Crystals that contain chlorine: maximum atomic spin moment, minimum optical phonon frequency, volume per atom and band gap

This table holds calculated maximum atomic spin moment, minimum optical phonon frequency, volume per atom and band gap for 6 crystals that contain chlorine. The method was rVV10, run in the unnamed plane-wave code.

```json
[
  {"crystal": "Au2ReCl6", "structure": "R-3", "max. spin moment of an atom (μB)": 1.681, "min. optical phonon at Γ (cm⁻¹)": 36.50, "volume per atom (Å³)": 23.602, "band gap (eV)": 0.281},
  {"crystal": "Cu2ReCl6", "structure": "R-3", "max. spin moment of an atom (μB)": 1.665, "min. optical phonon at Γ (cm⁻¹)": 55.31, "volume per atom (Å³)": 21.869, "band gap (eV)": 0.380},
  {"crystal": "Co2CCl2", "structure": "P-3m1", "max. spin moment of an atom (μB)": 0.791, "min. optical phonon at Γ (cm⁻¹)": -109.88, "volume per atom (Å³)": 13.935, "band gap (eV)": 0.000},
  {"crystal": "MnCl3", "structure": "P3_212", "max. spin moment of an atom (μB)": 3.451, "min. optical phonon at Γ (cm⁻¹)": 13.95, "volume per atom (Å³)": 23.154, "band gap (eV)": 0.265},
  {"crystal": "VClO", "structure": "Pmmn", "max. spin moment of an atom (μB)": 1.495, "min. optical phonon at Γ (cm⁻¹)": 53.46, "volume per atom (Å³)": 16.439, "band gap (eV)": 0.000},
  {"crystal": "Ag2ReCl6", "structure": "R-3", "max. spin moment of an atom (μB)": 1.741, "min. optical phonon at Γ (cm⁻¹)": 17.19, "volume per atom (Å³)": 23.340, "band gap (eV)": 0.672}
]
```

Here one element is replaced down its group: Cu2ReCl6 0.380 eV, Ag2ReCl6 0.672 eV, Au2ReCl6 0.281 eV. The band gap shows no steady rise or fall. Here band gap and volume per atom mostly rise together. A larger band gap usually comes with a larger volume per atom. Cu2ReCl6 and Au2ReCl6 break the pattern. With 0.380 eV against 0.281 eV, Cu2ReCl6 has the larger band gap. Its volume per atom of 21.869 Å³ is smaller than the 23.602 Å³ of Au2ReCl6. Split the table in two. The 3 crystals that contain rhenium have a mean band gap of 0.444 eV. The others have a mean of 0.088 eV. Look for negative frequencies first. Each one is an imaginary frequency, and even one is enough to show that the structure is unstable in this form.